**Calculated bulk modulus and band gap of crystals that contain zinc**

Calculations with r2SCAN in the unnamed plane-wave code were carried out for 7 crystals that contain zinc. The table gives the resulting bulk modulus and band gap. The mean atomic mass is derived from the formula alone and does not come from the calculations.

```
crystal     structure  bulk modulus (GPa)  mean atomic mass (u)  band gap (eV)
ZnO          P4_2/mnm                 133                 40.69            1.2
Ca2ZnN2        I4/mmm                  87                 34.71            1.0
ZnSnSb2         I-42d                  48                106.90            0.2
InGaZnO4          R3m                 181                 44.85            1.8
ZnTe      zinc blende                  50                 96.49            1.8
ZnCdO2           P3m1                 118                 52.45            0.4
ZnSnP2          I-42d                  73                 61.51            1.2
```

The bulk modulus ranges from 48 GPa for ZnSnSb2 to 181 GPa for InGaZnO4. A higher mean atomic mass generally goes together with a lower bulk modulus in this table. Comparing InGaZnO4 with Ca2ZnN2 gives a counterexample. The mean atomic mass is higher for InGaZnO4 (44.85 u against 34.71 u), while the bulk modulus is higher (181 GPa against 87 GPa). The 3 crystals that contain oxygen have a mean bulk modulus of 144 GPa, the remaining ones a mean of 64 GPa.